### Results on band gap, lattice parameter a, minimum optical phonon frequency and formation energy for crystals of space group P-43m that contain phosphorus

The table below lists band gap, lattice parameter a, minimum optical phonon frequency and formation energy for 17 crystals of space group P-43m that contain phosphorus, all calculated at the r2SCAN level with VASP.

```
crystal   band gap (eV)  a (Å)  min. optical phonon at Γ (cm⁻¹)  formation energy (eV/atom)
Al4As3P           1.691   5.62                            108.8                       -0.66
B4Sb3P            0.942   5.07                            137.8                        0.21
B4PN3             2.142   3.89                            499.9                       -0.63
Cu3PSe4           0.000   5.48                             49.9                       -0.18
Mg3Sb2P4          0.000   6.13                             84.3                       -0.15
Ga4Sb3P           0.200   5.96                             63.5                       -0.25
Al4Sb3P           1.184   6.00                             76.3                       -0.33
In4AsP3           0.778   5.95                             62.7                       -0.37
Al4P3N            0.910   5.18                            165.1                       -0.79
In4BiP3           0.000   6.12                             47.6                       -0.22
In4As3P           0.305   6.06                             55.8                       -0.38
Al4AsP3           1.620   5.52                            126.8                       -0.71
In4PN3            0.000   5.23                             97.4                       -0.05
Ga3InP4           1.602   5.56                             92.0                       -0.46
In4SbP3           0.339   6.07                             57.5                       -0.29
Ga4As3P           1.249   5.61                             88.5                       -0.47
B4P3N             0.733   4.33                            347.2                       -0.34
```

Where the minimum optical phonon frequency is higher, the lattice parameter a is usually smaller. Against this trend, Mg3Sb2P4 has a higher minimum optical phonon frequency than Cu3PSe4 (84.3 cm⁻¹ and 49.9 cm⁻¹), but its lattice parameter a of 6.13 Å is larger than the 5.48 Å of Cu3PSe4. For minimum optical phonon frequency, the range runs from 47.6 cm⁻¹ for In4BiP3 up to 499.9 cm⁻¹ for B4PN3.